# The lattice parameter b and lattice parameter c of crystals of space group I222

The table below lists the lattice parameter b and lattice parameter c of 11 crystals of space group I222, all calculated with PET-MAD-S 1.6 in UPET 0.3.1. One caution: a calculation like this cannot show that all of these crystals can be made, and some of them exist only on paper.

| crystal | b (Å) | c (Å) |
|---|---|---|
| SrAu2SiS4 | 7.540 | 7.96 |
| Na4NbSbAs4 | 6.997 | 11.68 |
| Na4VSbAs4 | 6.913 | 11.88 |
| Au2SiPbS4 | 7.274 | 8.58 |
| GaInSe2 | 7.943 | 7.99 |
| Na4TaSbAs4 | 7.078 | 11.62 |
| BaTiAg2Se4 | 7.523 | 8.40 |
| BaAg2SnSe4 | 7.577 | 8.44 |
| GaInS2 | 7.656 | 7.70 |
| GaInTe2 | 8.368 | 8.45 |
| CaAu2SiS4 | 6.929 | 8.73 |

As a general pattern, the lattice parameter c tends to be smaller where the lattice parameter b is larger. Some crystals may not follow it. Looking closely, GaInTe2 and SrAu2SiS4 do not fit the pattern. The lattice parameter b is 8.368 Å for GaInTe2 and 7.540 Å for SrAu2SiS4, while the lattice parameter c is 8.45 Å for GaInTe2 and 7.96 Å for SrAu2SiS4, so the lattice parameter c of GaInTe2 is larger. A clear trend appears in Na4VSbAs4 6.913 Å, Na4NbSbAs4 6.997 Å, Na4TaSbAs4 7.078 Å. Going down the group for the one element that changes, the lattice parameter b goes up at every step.